**The effective hole mass, basal-plane lattice thermal conductivity at 300 K and mean nearest-neighbour distance of crystals of space group R3m**

This table holds calculated values of the effective hole mass, basal-plane lattice thermal conductivity at 300 K and mean nearest-neighbour distance for 9 crystals of space group R3m, obtained with r2SCAN in the unnamed plane-wave code.

| crystal | hole mass (mₑ) | basal-plane lattice thermal conductivity at 300 K (W/(m K)) | mean nearest-neighbour distance (Å) |
|---|---|---|---|
| Cd4HgTe3Se2 | 0.135 | 1.86 | 2.7343 |
| MgCd4Te3Se2 | 0.295 | 4.31 | 2.7065 |
| Al5Sb4As | 0.219 | 42.20 | 2.6067 |
| AlGa2In2As5 | 0.093 | 20.38 | 2.4889 |
| Ga2In5P7 | 0.207 | 31.75 | 2.4754 |
| Al5SbAs3P | 0.294 | 46.11 | 2.4524 |
| Sc3AlInN5 | 0.661 | 10.22 | 2.2064 |
| AlGa3InN5 | 0.557 | 86.75 | 1.9431 |
| AlGa4N5 | 0.487 | 145.14 | 1.9276 |

In most cases, a crystal with a larger mean nearest-neighbour distance has a smaller effective hole mass. The tendency does not hold for MgCd4Te3Se2 and Ga2In5P7. With 2.7065 Å against 2.4754 Å, MgCd4Te3Se2 has the larger mean nearest-neighbour distance, yet its effective hole mass is larger: 0.295 mₑ against 0.207 mₑ. Sc3AlInN5 has the largest effective hole mass in the table, 0.661 mₑ, and AlGa2In2As5 has the smallest, 0.093 mₑ. The 3 crystals that contain nitrogen have a mean effective hole mass of 0.568 mₑ, the others a mean of 0.207 mₑ.